### Screening of crystals that contain tantalum: volume per atom, density and formation energy

The table below lists the volume per atom, density and formation energy of 10 crystals that contain tantalum, calculated with SevenNet-l3i5 in SevenNet 0.13.0. The mean atomic mass requires no calculation of the kind reported here, since it is fixed by the chemical formula.

| crystal | structure | volume per atom (Å³) | mean atomic mass (u) | density (g/cm³) | formation energy (eV/atom) |
|---|---|---|---|---|---|
| TaPO | C2/m | 19.2 | 76 | 6.561 | -1.331 |
| TaAsO4 | Cmmm | 12.5 | 53 | 7.075 | -1.926 |
| TaAlO4 | I4_1md | 10.6 | 45 | 7.096 | -2.885 |
| LaTaO4 | Cmc2_1 | 14.1 | 64 | 7.560 | -3.245 |
| LaTaO4 | P-4m2 | 12.8 | 64 | 8.316 | -2.912 |
| BaTa2Bi2O9 | I4/mmm | 14.2 | 76 | 8.870 | -2.340 |
| TaNbAsP | Pc | 16.9 | 95 | 9.350 | -0.788 |
| TaNb3Ge4Bi2Sb2 | I4mm | 20.1 | 118 | 9.714 | -0.201 |
| TaNi3 | Pmmn | 12.3 | 89 | 12.043 | -0.384 |
| TaRu | CsCl type | 16.1 | 141 | 14.573 | -0.313 |

On the whole, a higher mean atomic mass is accompanied by a larger volume per atom. TaNi3 and LaTaO4 (Cmc2_1) go against this tendency. TaNi3 has the higher mean atomic mass of the two (89 u against 64 u). Yet its volume per atom is smaller: 12.3 Å³ against 14.1 Å³. Among the crystals in the table, TaNb3Ge4Bi2Sb2 has the largest volume per atom, at 20.1 Å³, and TaAlO4 has the smallest volume per atom, at 10.6 Å³.